## Nickel vacancies in crystals that contain silicon: outward shift of the neighbours, defect formation energy and maximum shift of a host atom

The table below covers 9 nickel vacancies in crystals that contain silicon. The outward shift of the neighbours, defect formation energy and maximum shift of a host atom in it were calculated with PET-OMat-S, using UPET.

| crystal | crystal structure | defect | mean outward shift of neighbours (Å) | defect formation energy (eV) | max. shift of a host atom (Å) |
|---|---|---|---|---|---|
| CoNi4Si10 | Immm | Ni vacancy (site 1 of 2), cell of 29 atoms | -0.127 | 2.5 | 0.2 |
| CoNiSi4 | Pmmn | Ni vacancy, cell of 23 atoms | -0.116 | 2.3 | 0.2 |
| Ti4Ni3PtSi4 | Pm | Ni vacancy (site 1 of 3), cell of 23 atoms | -0.182 | 2.1 | 0.2 |
| ScNi2Si2 | I4/mmm | Ni vacancy, cell of 24 atoms | -0.225 | 1.4 | 0.2 |
| NiRuSi | Pm | Ni vacancy (site 3 of 4), cell of 23 atoms | 0.008 | 1.3 | 0.2 |
| NiPdSiGe | Pm | Ni vacancy (site 2 of 2), cell of 31 atoms | -0.051 | 1.3 | 0.2 |
| Ni4SiGe3 | Pm | Ni vacancy (site 4 of 4), cell of 31 atoms | -0.043 | 1.2 | 0.2 |
| NiPtSi | half-Heusler | Ni vacancy, cell of 23 atoms | -0.038 | 1.1 | 0.0 |
| TiNiSi2 | P4/mmm | Ni vacancy, cell of 31 atoms | 0.002 | 0.9 | 0.2 |

- A crystal with a larger outward shift of the neighbours here usually has a lower defect formation energy, though it isn't a strict rule.
- Not every crystal fits, though. The Ni vacancy in CoNi4Si10 has an outward shift of the neighbours of -0.127 Å against -0.225 Å for the Ni vacancy in ScNi2Si2, but its defect formation energy, at 2.5 eV, is higher than the 1.4 eV of the Ni vacancy in ScNi2Si2.
- Another case of the same kind is the Ni vacancy in NiRuSi next to the Ni vacancy in NiPtSi. Here the Ni vacancy in NiRuSi sits at 0.008 Å in outward shift of the neighbours and the Ni vacancy in NiPtSi at -0.038 Å, so the Ni vacancy in NiRuSi is the one whose outward shift of the neighbours is larger. Even so, the Ni vacancy in NiRuSi has a defect formation energy of 1.3 eV, which is higher than the 1.1 eV of the Ni vacancy in NiPtSi.
- The outward shift of the neighbours spans from -0.225 Å for the Ni vacancy in ScNi2Si2 up to 0.008 Å for the Ni vacancy in NiRuSi.